The following table holds the change in volume per atom, distance to the site's neighbours and substitution energy of 12 indium-doped crystals. Each value was obtained from an r2SCAN calculation in the unnamed plane-wave code.

```
crystal     crystal structure                                                               defect  change in volume (%)  mean distance to neighbours (Å)  substitution energy (eV)
MgGa2SiN4               I-42m                                           In-doped, cell of 40 atoms                  1.68                            2.117                      1.40
HfSnO4                P-42_1m                                           In-doped, cell of 24 atoms                  0.99                            2.151                      7.91
PbO2                     Pbcn                                           In-doped, cell of 24 atoms                  0.38                            2.162                     −0.24
MgZnO2                 P4/mmm                                           In-doped, cell of 32 atoms                  4.15                            2.197                      4.87
BiVO4                  I4_1/a                                           In-doped, cell of 24 atoms                 −3.62                            2.338                     −0.46
CdS                  wurtzite                                           In-doped, cell of 36 atoms                  1.01                            2.535                      1.02
Cu2HgGeS4               I-42m  In-doped, +1.5% biaxial strain in the (001) plane, cell of 32 atoms                  0.44                            2.540                     −0.18
CdGeAs2                 I-42d                                           In-doped, cell of 32 atoms                  1.42                            2.611                      0.12
ZrZn2             cubic Laves                                           In-doped, cell of 24 atoms                  2.21                            2.701                      0.06
ZnCu2SiSe4             Pmn2_1                                           In-doped, cell of 32 atoms                  2.60                            2.753                      1.37
Cd2Sn2Sb3P                 C2                                           In-doped, cell of 32 atoms                 −0.31                            2.760                     −0.05
Pd5SnP                 P4/mmm                                           In-doped, cell of 28 atoms                 −0.19                            2.851                     −0.42
```

Among these crystals, In-doped HfSnO4 reaches the highest substitution energy. The crystal with the lowest substitution energy is In-doped BiVO4. As a rule, a larger change in volume per atom goes with a higher substitution energy, though the rule need not hold for every pair.

The tendency does not hold for In-doped ZrZn2 and In-doped HfSnO4. Although the change in volume per atom is larger for In-doped ZrZn2, at 2.21 % compared with 0.99 %, its substitution energy of 0.06 eV is lower than the 7.91 eV of In-doped HfSnO4. Averaged over the 4 crystals that contain oxygen, the substitution energy is 3.02 eV. For the remaining crystals the mean is 0.41 eV. Only neutral defects are treated. The pure elements serve as the source and sink for the atoms exchanged.